### Crystals of three elements: minimum direct gaps

SIESTA was used to calculate the minimum direct gaps of 7 crystals of three elements with BLYP+D3, and the results were entered in the table. The crystal structures had been relaxed beforehand with r2SCAN. Unlike the other columns, the mean atomic mass was derived from the formula rather than calculated.

| crystal | structure | minimum direct gap (eV) | mean atomic mass (u) |
|---|---|---|---|
| InAlN2 | Cm | 1.4 | 42.45 |
| Mg2ZnO3 | P-6m2 | 2.7 | 27.00 |
| Al4GaSb5 | R3m | 0.7 | 78.65 |
| Mg2ZnO3 | P6_3/mmc | 2.9 | 27.00 |
| Mg2ZnO3 | P-3m1 | 2.7 | 27.00 |
| CaZnO2 | R-3m | 2.5 | 34.36 |
| CaCu2O4 | I4_1/a | 0.7 | 33.02 |

Divided into the 4 crystals that contain zinc and the remaining ones, the table gave mean values of minimum direct gap of 2.7 eV and 0.9 eV. Crystals with a larger minimum direct gap tended to have a lower mean atomic mass. An exception was InAlN2: its minimum direct gap of 1.4 eV was larger than the 0.7 eV of CaCu2O4, yet its mean atomic mass, 42.45 u, was higher than that of CaCu2O4, 33.02 u.